This memo covers 14 crystals that contain indium. Their volume per atom, density and band gap come from LDA calculations run in CP2K and are given in the table that follows.

```
crystal       structure  volume per atom (Å³)  density (g/cm³)  band gap (eV)
GaIn4BAs6            Cm                 23.99             5.71           0.00
AlGaIn2SbAs3         Pm                 26.29             5.31           0.00
In2CoNi          P4/mmm                 14.42            10.00           0.00
Ga2In4As3P3        P3m1                 24.47             5.18           0.00
InAgBi2           P-6m2                 27.22             9.77           0.00
In6Sb2AsP3         P3m1                 28.18             5.40           0.00
Ga3In3As2N4        P3m1                 16.57             6.34           0.00
Ga2InBi2P          P3m1                 28.60             6.81           0.00
Al2InBP4            R3m                 18.97             3.32           0.35
AlGa2InSb3P          Pm                 27.18             5.17           0.00
In6Se7           P2_1/m                 24.69             6.42           0.00
ScAlIn4N6          P3m1                 14.18             6.00           0.78
In4SbAs3           P3m1                 29.11             5.74           0.00
AlIn3P4           I-43m                 18.95             5.43           0.00
```

The highest density in the table belongs to In2CoNi, and the lowest density belongs to Al2InBP4. Knowing the band gap of a crystal in this set does not tell you much about its density. Group the rows into the 5 crystals that contain aluminium and the rest. The first group has a mean density of 5.05 g/cm³, the second a mean of 6.82 g/cm³. Calculations of this kind do not tell us whether all of these crystals can be made, and some of them exist only on paper.